**Bulk moduli across a set of crystals of space group P-43m**

We calculated the bulk moduli of 9 crystals of space group P-43m with WC, running the calculations in SIESTA 5.4.2. The table gathers the results. Note the difference in origin: the mean atomic mass follows from the formula, not from the calculations.

```
crystal	bulk modulus (GPa)	mean atomic mass (u)
ZnCd3Te4	45.32	114.1
Cu3AgI4	47.42	100.8
Hg4Te3S	56.33	152.2
ZnCd3Se4	58.38	89.8
Si3As4	66.17	54.8
ZnCd3S4	68.15	66.4
ZnCd3O4	118.99	58.3
Zn3CdO4	157.70	46.6
SiC7	337.70	14.0
```

In this table, mean atomic mass and bulk modulus tend to pull against each other, with a higher mean atomic mass in most cases pairing with a lower bulk modulus. Hg4Te3S and ZnCd3Te4 run against this tendency. Hg4Te3S has the higher mean atomic mass of the two (152.2 u and 114.1 u), while its bulk modulus is higher (56.33 GPa and 45.32 GPa). In ZnCd3O4 118.99 GPa, ZnCd3S4 68.15 GPa, ZnCd3Se4 58.38 GPa, ZnCd3Te4 45.32 GPa, a single element is replaced by the next one down its group each time, and the bulk modulus goes down with each replacement.